Drude plasma energy and Fermi velocity in crystals of two elements

For 15 crystals of two elements, the Drude plasma energy and Fermi velocity were calculated with r2SCAN using the unnamed code, and the results are collected in the following table. The atomic positions and cell shapes were optimized in advance with another method, PBEsol.

```
crystal             Drude plasma energy (eV)  mean Fermi velocity (×10⁵ m/s)
Ni3Si (Cu3Au type)                     1.978                            1.72
HfCl2 (fluorite)                       2.963                            1.95
VAl2 (P6/mmm)                          3.679                            2.45
YTe (WC type)                          3.679                            2.81
VGa2 (P6/mmm)                          3.753                            2.87
NbCu (I4_1/amd)                        4.969                            3.10
CoW2 (fluorite)                        6.419                            3.64
CuIr (P-3m1)                           6.486                            4.34
PdS (NiAs type)                        4.590                            4.35
TaNi2 (I4/mmm)                         4.301                            4.52
CoAs (NiAs type)                       5.891                            5.11
NiAs (NiAs type)                       6.630                            6.35
CoSi2 (fluorite)                       6.560                            7.95
LuC2 (I4/mmm)                          7.575                           10.63
InPd (CsCl type)                       8.112                           11.36
```

In general, the Fermi velocity is higher where the Drude plasma energy is higher, with some exceptions. A case that does not fit is that of CoW2 and TaNi2. The Drude plasma energy is 6.419 eV for CoW2 and 4.301 eV for TaNi2, and the Fermi velocity is 3.64 ×10⁵ m/s and 4.52 ×10⁵ m/s, so the crystal with the higher Drude plasma energy here has the lower Fermi velocity. The highest Fermi velocity in the table belongs to InPd (11.36 ×10⁵ m/s), while Ni3Si has the lowest (1.72 ×10⁵ m/s).